Using VASP 6.6.1, the Debye temperature, shear modulus and minimum direct gap of 9 crystals that contain lanthanum were calculated with PBEsol. The results are set out in the table below.

| crystal | structure | elastic Debye temperature (K) | shear modulus (GPa) | minimum direct gap (eV) |
|---|---|---|---|---|
| NaLaSi2O6 | P4/mmm | 784 | 139 | 3.94 |
| LaAlO3 | R-3c | 477 | 65 | 3.98 |
| LaScO3 | P-6m2 | 379 | 37 | 1.92 |
| KLaO2 | R-3m | 356 | 38 | 3.75 |
| La2O3 | P-3m1 | 339 | 44 | 3.87 |
| RbLaS2 | R-3m | 256 | 23 | 2.71 |
| LaSc2S4Br | P4/mmm | 239 | 15 | 0.68 |
| La2CdS4 | spinel | 223 | 18 | 1.01 |
| K2LaLuTe4 | C2/m | 182 | 17 | 1.42 |

Looking down the column for minimum direct gap, we find the largest value for LaAlO3 (3.98 eV) and the smallest for LaSc2S4Br (0.68 eV). On the whole, the shear modulus is higher where the minimum direct gap is larger, though the tendency is not without exceptions.

An exception is LaAlO3: its minimum direct gap is larger than that of NaLaSi2O6 (3.98 eV against 3.94 eV), yet its shear modulus is lower (65 GPa against 139 GPa). If we separate the 5 crystals that contain oxygen from the rest, we find a mean minimum direct gap of 3.49 eV for them and of 1.46 eV for the others. A similar minimum direct gap does not mean a similar shear modulus. For NaLaSi2O6 the values are 3.94 eV and 139 GPa, for La2O3 they are 3.87 eV and 44 GPa.